This table covers 19 crystals that contain sulfur. Their minimum direct gaps come from PW91 calculations run in FLEUR. The geometries used here were relaxed with PBEsol in an earlier step. Unlike the other columns, the mean atomic mass follows directly from the formula.

| crystal | minimum direct gap (eV) | mean atomic mass (u) |
|---|---|---|
| Pb3Te2S (I4/mmm) | 0.2 | 151.48 |
| Pb3SeS2 (P-3m1) | 0.3 | 127.45 |
| PbS (rock salt) | 0.3 | 119.63 |
| ZnPbSeS (R3m) | 1.5 | 95.90 |
| CdHgS2 (P6_3mc) | 0.2 | 94.28 |
| Cd2SnPb2S5 (R3m) | 0.6 | 91.82 |
| Ba3SO2 (I4/mmm) | 1.9 | 79.34 |
| SnSeS (Imma) | 0.3 | 76.58 |
| NbCu3Se3S (R3m) | 1.9 | 69.06 |
| ZnCd3S4 (P-43m) | 1.3 | 66.36 |
| ZrHfS4 (P-4m2) | 0.9 | 66.33 |
| TaCu3S4 (P-43m) | 2.4 | 62.48 |
| BaNa4S2I2 (P4/mmm) | 2.0 | 60.80 |
| Zn2SeS (P3m1) | 1.6 | 60.45 |
| MgZnCd2S4 (P3m1) | 1.6 | 55.34 |
| ZnS (wurtzite) | 2.3 | 48.72 |
| Ca2SeS (P-6m2) | 2.9 | 47.80 |
| ZnBeS2 (P-4m2) | 3.2 | 34.63 |
| LiHS (Ama2) | 3.4 | 13.34 |

Split by whether they contain lead, the crystals differ in mean minimum direct gap: 0.6 eV for those 5, 1.9 eV for the others. As the minimum direct gap increases, the mean atomic mass mostly decreases. ZnPbSeS and SnSeS run against this tendency: ZnPbSeS has the larger minimum direct gap (1.5 eV against 0.3 eV), yet its mean atomic mass is higher, 95.90 u against 76.58 u.